Here are 15 point defects in crystals that contain palladium with their outward shift of the neighbours and maximum shift of a host atom. Every value comes from a PBEsol calculation in the unnamed code.

```
crystal     crystal structure                                                             defect  mean outward shift of neighbours (Å)  max. shift of a host atom (Å)
Pd4Pt                    R-3m        Pt-on-Pd antisite (next to 9 Pd and 3 Pt), cell of 35 atoms                                  0.00                           0.01
MnPd5Si                P4/mmm                                Mn-on-Si antisite, cell of 28 atoms                                  0.05                           0.05
CoNiPd                   P3m1                                       Pd vacancy, cell of 26 atoms                                 -0.03                           0.06
CuPd3                  I4/mmm                         Pd vacancy (site 2 of 2), cell of 31 atoms                                 -0.04                           0.06
FePd3              Cu3Au type                                       Pd vacancy, cell of 31 atoms                                 -0.05                           0.07
LaYZn5Pd5                P3m1  Zn-on-Pd antisite (next to 3 La, 3 Pd and 6 Zn), cell of 36 atoms                                 -0.01                           0.07
NiPdGe2                Pmn2_1                                       Ni vacancy, cell of 31 atoms                                 -0.02                           0.09
NiPd                     C2/m        Pd-on-Ni antisite (next to 5 Ni and 7 Pd), cell of 24 atoms                                  0.04                           0.10
TiPdSi2                Pmc2_1                                       Ti vacancy, cell of 31 atoms                                 -0.08                           0.13
Co2PdPtSi4                 Pm  Pt-on-Co antisite (next to 2 Co, 2 Pd and 6 Si), cell of 32 atoms                                  0.07                           0.15
Ta2PdSe5                    –          Pd-on-Se antisite (next to 3 Ta), sheet, cell of 32 atoms                                  0.02                           0.17
PdGe                     Pnma                                       Pd vacancy, cell of 31 atoms                                 -0.07                           0.17
Pd2Te3                    R-3                         Pd vacancy (8-fold site), cell of 39 atoms                                 -0.11                           0.22
PdPt3Si4                   Pm                                       Pd vacancy, cell of 31 atoms                                 -0.10                           0.22
LaPd5                  P6/mmm                  La-on-Pd antisite (6-fold site), cell of 36 atoms                                  0.08                           0.29
```

The maximum shift of a host atom spans from the Pt-on-Pd antisite in Pd4Pt, at 0.01 Å, to the La-on-Pd antisite in LaPd5, at 0.29 Å. In this table, maximum shift of a host atom and outward shift of the neighbours show no clear relation.